### Crystals that contain nitrogen: effective electron mass and formation energy

For 10 crystals that contain nitrogen, the effective electron mass and formation energy were calculated with PBE in SIESTA 5.4.2 and are given below.

| crystal | structure | electron mass (mₑ) | formation energy (eV/atom) |
|---|---|---|---|
| Y4N3F3 | C2 | 0.576 | −2.616 |
| YSc2GaN4 | R-3m | 0.343 | −1.573 |
| YAl4N5 | R-3m | 0.486 | −1.310 |
| ScGaN2 | Pmc2_1 | 0.316 | −1.185 |
| Hf3Si2GeN8 | Pm | 0.431 | −1.171 |
| ScAlInN3 | Cm | 0.242 | −1.151 |
| Hf2GeN4 | P2_1/m | 0.410 | −1.108 |
| LuScIn2N4 | Cm | 0.126 | −0.919 |
| Y2Ga3N5 | I4/mmm | 0.252 | −0.806 |
| YGa4N5 | R-3m | 0.224 | −0.407 |

Crystals with a larger effective electron mass tend to have a lower formation energy. Compare Hf3Si2GeN8 and YSc2GaN4: effective electron mass 0.431 mₑ and 0.343 mₑ, formation energy −1.171 eV/atom and −1.573 eV/atom. Despite the larger effective electron mass, Hf3Si2GeN8 has the higher formation energy. The 4 crystals that contain scandium have a mean effective electron mass of 0.257 mₑ. For the others, the mean is 0.396 mₑ. The largest effective electron mass belongs to Y4N3F3 and the smallest effective electron mass to LuScIn2N4.